## Table of mean nearest-neighbour distance, electron affinity, ionisation energy and surface energy for films that contain zinc

Below are calculated values of mean nearest-neighbour distance, electron affinity, ionisation energy and surface energy for 8 films that contain zinc. The calculations used PBEsol in VASP.

```json
[
  {"crystal": "Zn3Hg2SeS4(010)", "crystal structure": "Imm2", "film": "5.9 Å", "mean nearest-neighbour distance (Å)": 2.3575, "electron affinity (eV)": 4.232, "ionisation energy (eV)": 5.4, "surface energy (J/m²)": 0.4},
  {"crystal": "ZnCd2SeS2(100)", "crystal structure": "I-4m2", "film": "8.1 Å", "mean nearest-neighbour distance (Å)": 2.4112, "electron affinity (eV)": 4.204, "ionisation energy (eV)": 5.7, "surface energy (J/m²)": 0.4},
  {"crystal": "ZnO(001)", "crystal structure": "rock salt", "film": "8.5 Å", "mean nearest-neighbour distance (Å)": 2.1228, "electron affinity (eV)": 4.434, "ionisation energy (eV)": 5.2, "surface energy (J/m²)": 0.8},
  {"crystal": "Zn4TeS3(11-20)", "crystal structure": "P3m1", "film": "3.9 Å", "mean nearest-neighbour distance (Å)": 2.2793, "electron affinity (eV)": 3.033, "ionisation energy (eV)": 5.9, "surface energy (J/m²)": 0.3},
  {"crystal": "ZnIn2Se4(101)", "crystal structure": "I-42m", "film": "5.1 Å", "mean nearest-neighbour distance (Å)": 2.5162, "electron affinity (eV)": 4.805, "ionisation energy (eV)": 6.2, "surface energy (J/m²)": 0.3},
  {"crystal": "InGaZnO4(11-20)", "crystal structure": "R3m", "film": "5.0 Å", "mean nearest-neighbour distance (Å)": 1.9359, "electron affinity (eV)": 4.737, "ionisation energy (eV)": 5.9, "surface energy (J/m²)": 1.2},
  {"crystal": "ZnSnTeC(11-20)", "crystal structure": "R3m", "film": "3.8 Å", "mean nearest-neighbour distance (Å)": 2.1320, "electron affinity (eV)": 3.763, "ionisation energy (eV)": 5.1, "surface energy (J/m²)": 0.5},
  {"crystal": "MgZnCd2S4(010)", "crystal structure": "Cm", "film": "6.0 Å", "mean nearest-neighbour distance (Å)": 2.3647, "electron affinity (eV)": 3.735, "ionisation energy (eV)": 6.2, "surface energy (J/m²)": 0.5}
]
```

In this table, the surface energy tends to be lower where the mean nearest-neighbour distance is larger. ZnCd2SeS2(100) has a larger mean nearest-neighbour distance than Zn4TeS3(11-20), at 2.4112 Å against 2.2793 Å. Yet its surface energy is higher, at 0.4 J/m² against 0.3 J/m². ZnIn2Se4(101) has the largest mean nearest-neighbour distance in the table, at 2.5162 Å. InGaZnO4(11-20) has the smallest, at 1.9359 Å.